Using UPET 0.3.1 at the PET-MAD-S 1.6 level, we calculated the defect formation energy, maximum shift of a host atom and outward shift of the neighbours of 12 point defects in crystals that contain aluminium. The values are listed below.

| crystal | crystal structure | defect | defect formation energy (eV) | max. shift of a host atom (Å) | mean outward shift of neighbours (Å) |
|---|---|---|---|---|---|
| GaAlAs2 | R3m | As vacancy (next to 1 Al and 3 Ga), cell of 27 atoms | 3.92 | 0.36 | −0.19 |
| AlGa2SbAs2 | P3m1 | Al-on-As antisite (next to 4 Ga), cell of 24 atoms | 2.34 | 0.05 | −0.02 |
| NbAlRu2 | Heusler | Al-on-Ru antisite, cell of 32 atoms | 1.31 | 0.04 | 0.04 |
| AlInSbAs | R3m | In-on-As antisite, cell of 28 atoms | 0.97 | 0.39 | 0.22 |
| AlAuPt10P2 | Pmmm | Au-on-Pt antisite (11-fold site), cell of 28 atoms | 0.84 | 0.09 | 0.03 |
| Al5Ga2Sb2As5 | R3m | Sb-on-As antisite (site 5 of 5), cell of 42 atoms | 0.74 | 0.15 | 0.13 |
| MgAl2 | Cmmm | Al vacancy (site 2 of 3), cell of 35 atoms | 0.62 | 0.21 | −0.03 |
| Al3Pt2 | P-3m1 | Pt vacancy, cell of 29 atoms | 0.56 | 0.09 | −0.01 |
| AlGa3Sb3As | R3m | Ga-on-Al antisite, −1.5% biaxial strain in the (0001) plane, cell of 32 atoms | 0.28 | 0.01 | 0.00 |
| Al3InCu2 | Fmm2 | Cu-on-Al antisite (15-fold site), cell of 36 atoms | 0.15 | 0.38 | −0.02 |
| Al5Ga | C2/m | Al-on-Ga antisite, cell of 36 atoms | −0.21 | 0.04 | −0.01 |
| AlGaAsN | P3m1 | Al-on-Ga antisite (4-fold site), cell of 32 atoms | −1.54 | 0.06 | −0.06 |

Knowing the defect formation energy of a crystal in this table tells us little about its outward shift of the neighbours. Of the crystals in the table, the In-on-As antisite in AlInSbAs has the largest outward shift of the neighbours (0.22 Å) and the As vacancy in GaAlAs2 the smallest outward shift of the neighbours (−0.19 Å). The mean outward shift of the neighbours is 0.08 Å among the 4 crystals that contain antimony and −0.03 Å among the remainder.

The defects considered here carry no charge. Their energies are given for atoms exchanged with the pure elements.